### Table of distance to the site's neighbours, change in volume per atom and maximum gap near the Fermi level for point defects in crystals that contain zinc

For 8 point defects in crystals that contain zinc I give here the distance to the site's neighbours, change in volume per atom and maximum gap near the Fermi level. The values come from my own calculations with PBEsol, run in the unnamed code.

| crystal | crystal structure | defect | mean distance to neighbours (Å) | change in volume (%) | max. gap near the Fermi level (eV) |
|---|---|---|---|---|---|
| Zn3P2 | P4_2/nmc | Cd-doped, cell of 40 atoms | 2.578 | 1.28 | 0.2 |
| ZnCu2GeS4 | I-42m | Ga-doped, cell of 40 atoms | 2.285 | 0.00 | 0.5 |
| ZnAg2SiTe4 | I-4 | Sb-doped, cell of 40 atoms | 2.616 | −0.23 | 0.5 |
| CaZn3O4 | R3m | 25% F | 2.166 | 7.32 | 0.5 |
| Zn3Ga2Se6 | R3 | Li-doped, cell of 33 atoms | 2.462 | −0.07 | 1.1 |
| ZnGeO3 | R-3 | Si-doped, cell of 40 atoms | 1.810 | −1.10 | 2.5 |
| Zn2PHO5 | P-1 | Al-doped, cell of 36 atoms | 1.881 | 1.42 | 3.4 |
| Mg3ZnO4 | R-3m | H-doped, cell of 32 atoms | 2.186 | 1.75 | 3.5 |

The change in volume per atom does not follow the distance to the site's neighbours in any clear way here. I find the largest change in volume per atom for CaZn3O4 with 25% F and the smallest for Si-doped ZnGeO3, at 7.32 % and −1.10 % respectively.